Minimum direct gap, density and volume per atom of crystals of four elements

The following table contains calculated values of the minimum direct gap, density and volume per atom for 19 crystals of four elements. The calculations were carried out in VASP 6.6.1 with LDA. Unlike the other columns, the mean atomic mass was not calculated but derived from the formula.

\begin{tabular}{lrrrrr}
\hline
crystal & structure & minimum direct gap (eV) & mean atomic mass (u) & density (g/cm³) & volume per atom (Å³) \\
\hline
ZrHf2TiO8 & Amm2 & 2.82 & 52.0 & 8.4 & 10.3 \\
BaZrAl2O6 & R32 & 3.09 & 37.9 & 6.0 & 10.6 \\
AlGaIn2O6 & Cm & 1.99 & 42.2 & 6.4 & 11.0 \\
Sc2TiGeO6 & R3 & 1.68 & 30.6 & 4.5 & 11.4 \\
Na2TaNbO6 & R-3 & 2.43 & 41.6 & 6.0 & 11.5 \\
LaSc2AlO6 & R3 & 4.28 & 35.2 & 5.0 & 11.6 \\
LuScV2O8 & I-4m2 & 2.69 & 37.5 & 5.3 & 11.8 \\
YAlGa2N4 & Pm & 2.23 & 38.9 & 5.3 & 12.3 \\
MgV2CdO7 & C2 & 2.63 & 31.9 & 4.2 & 12.5 \\
La2AlBiO6 & Fm-3m & 1.12 & 61.0 & 7.6 & 13.3 \\
Ba2TaBiO6 & C2/m & 2.30 & 76.1 & 8.3 & 15.2 \\
ZnAlGaS4 & I-4 & 2.86 & 41.5 & 3.5 & 19.8 \\
Sb2IBrO2 & P4mm & 1.46 & 80.4 & 6.5 & 20.4 \\
Al5SbAs3P & R3m & 0.74 & 51.2 & 3.7 & 23.2 \\
GaIn3Te2Se2 & Cm & 0.17 & 103.4 & 5.7 & 30.0 \\
CsKMgSe2 & P-4m2 & 1.83 & 70.9 & 3.7 & 32.1 \\
Mg3Cd4HgTe8 & Pm & 0.82 & 109.0 & 5.5 & 33.0 \\
MgPbTeSe & P3m1 & 1.21 & 109.5 & 5.5 & 33.2 \\
CsKHI & P4mm & 2.78 & 75.0 & 3.2 & 39.2 \\
\hline
\end{tabular}

As a rule, the crystals with the higher mean atomic mass are also those with the larger volume per atom. An exception is found in ZrHf2TiO8 and MgV2CdO7: ZrHf2TiO8 has the higher mean atomic mass of the two (52.0 u against 31.9 u), yet its volume per atom is smaller than that of MgV2CdO7 (10.3 Å³ against 12.5 Å³). LDA usually gives volumes slightly smaller than measured, and hence densities slightly too high.